### Table of density and volume per atom, crystals of space group P-4m2

This table covers 7 crystals of space group P-4m2. The columns give density and volume per atom, calculated with PBE in VASP. The column for mean atomic mass is not a result of the calculations. It is taken from the formula.

```json
[
  {"crystal": "Lu2SiNF2", "density (g/cm³)": 8.71, "volume per atom (Å³)": 13.67, "mean atomic mass (u)": 72},
  {"crystal": "Al3WB2", "density (g/cm³)": 6.40, "volume per atom (Å³)": 12.39, "mean atomic mass (u)": 48},
  {"crystal": "CdGeAs2", "density (g/cm³)": 5.24, "volume per atom (Å³)": 26.52, "mean atomic mass (u)": 84},
  {"crystal": "Ga4SbAs3", "density (g/cm³)": 5.13, "volume per atom (Å³)": 25.28, "mean atomic mass (u)": 78},
  {"crystal": "Be2Se", "density (g/cm³)": 3.57, "volume per atom (Å³)": 15.03, "mean atomic mass (u)": 32},
  {"crystal": "Si2B3", "density (g/cm³)": 3.24, "volume per atom (Å³)": 9.08, "mean atomic mass (u)": 18},
  {"crystal": "Be2S", "density (g/cm³)": 2.12, "volume per atom (Å³)": 13.11, "mean atomic mass (u)": 17}
]
```

The density is highest for Lu2SiNF2 (8.71 g/cm³) and lowest for Be2S (2.12 g/cm³). Where the mean atomic mass is higher, the density is mostly higher too. CdGeAs2 and Lu2SiNF2 break the trend. The mean atomic mass is higher for CdGeAs2 (84 u) than for Lu2SiNF2 (72 u). The density is lower for CdGeAs2 (5.24 g/cm³) than for Lu2SiNF2 (8.71 g/cm³). The atoms of CdGeAs2 are heavier than those of Lu2SiNF2. Yet CdGeAs2 is less dense. The reason is volume. The volume per atom is 26.52 Å³ for CdGeAs2 and 13.67 Å³ for Lu2SiNF2. Density equals mean atomic mass divided by volume per atom. A further exception follows. Ga4SbAs3 has a higher mean atomic mass than Al3WB2 (78 u against 48 u). Its density is lower (5.13 g/cm³ against 6.40 g/cm³). Ga4SbAs3 is less dense than Al3WB2 although its atoms are heavier. They take up more room (25.28 Å³ per atom against 12.39 Å³). That is the whole reason, since density is mean atomic mass over volume per atom.